**Calculated net spin moment per atom and volume per atom of crystals that contain silicon**

The table brings together 20 crystals that contain silicon and their net spin moment per atom and volume per atom, every figure the result of a calculation with PBE, run in VASP 6.6.1.

| crystal | net moment per atom (μB) | volume per atom (Å³) |
|---|---|---|
| Mn5Si2Ge (Amm2) | 1.5 | 12.77 |
| BaMnSi (P2_13) | 1.1 | 26.01 |
| Sr2Mn6Si5 (I4/mmm) | 1.0 | 16.89 |
| YMn6Si3Ge2Sn (P-6m2) | 0.9 | 14.51 |
| Zr2Fe3Si (P6_3/mmc) | 0.7 | 14.40 |
| Ca2MnSi2Ge (Fddd) | 0.6 | 21.50 |
| La3CrSiGe (Pnma) | 0.5 | 26.85 |
| V4Ir7Si2 (Pbam) | 0.2 | 14.14 |
| Co2Si5 (P4/mmm) | 0.1 | 13.37 |
| HfVCo4Si4 (Cmmm) | 0.1 | 12.97 |
| Zn9Cr2Si3 (P-3m1) | 0.0 | 14.90 |
| Y2CoSiGe (C2/m) | 0.0 | 19.34 |
| Hf3Fe4Si6 (I4/mmm) | 0.0 | 14.49 |
| Co2ReSi7 (Cmcm) | 0.0 | 13.52 |
| NiRu3Si3 (Pnma) | 0.0 | 12.45 |
| YCr4Si2 (P4_2/mnm) | 0.0 | 14.33 |
| K3NiSi4 (Pmmn) | 0.0 | 28.12 |
| ZrCrSi2 (Immm) | 0.0 | 14.89 |
| Nb6Co16Si7 (Fm-3m) | 0.0 | 12.08 |
| Sr2Ni2Si3 (Cmcm) | 0.0 | 19.07 |

Of all the crystals here, K3NiSi4 has the largest volume per atom, at 28.12 Å³, and Nb6Co16Si7 the smallest volume per atom, at 12.08 Å³. As far as this table goes, the net spin moment per atom and the volume per atom seem to be unrelated.

As a rule, PBE overestimates volumes by a small margin, so the densities it gives are somewhat low. Calculations of this kind cannot tell us whether all of these crystals can actually be made, and some of them exist only on paper.